# Effective electron mass and band gap of crystals that contain tantalum

Below, the effective electron mass and band gap of 9 crystals that contain tantalum are shown. These values were obtained from LDA calculations in VASP 6.6.1. The crystal structures were relaxed beforehand with PBEsol. This is a different method. The mean atomic mass is not a result of the calculations. It follows from the formula.

```
crystal,electron mass (mₑ),band gap (eV),mean atomic mass (u)
Ta2Zn2O7 (Fd-3m),0.27,1.6,55.0
TaNbS5 (P2/m),0.40,0.4,62.0
TaSbO4F2 (I-42m),0.43,1.9,50.6
TaNbAg2O6 (R-3),0.44,1.3,58.6
TaSbO5 (Amm2),0.47,1.2,54.7
TaNbO5 (Pmn2_1),0.52,2.0,50.6
Na2TaNbO6 (R3),0.59,2.5,41.6
LuTaO4 (Pmn2_1),0.98,4.4,70.0
YTaO4 (P4/nbm),2.86,4.1,55.6
```

- The band gap ranges from 0.4 eV for TaNbS5 to 4.4 eV for LuTaO4.
- A tendency is seen between band gap and effective electron mass. Where the band gap is larger, the effective electron mass is mostly larger too.
- Against this tendency, the effective electron mass of Ta2Zn2O7 (0.27 mₑ) is smaller than that of TaSbO5 (0.47 mₑ), although Ta2Zn2O7 has a larger band gap (1.6 eV against 1.2 eV).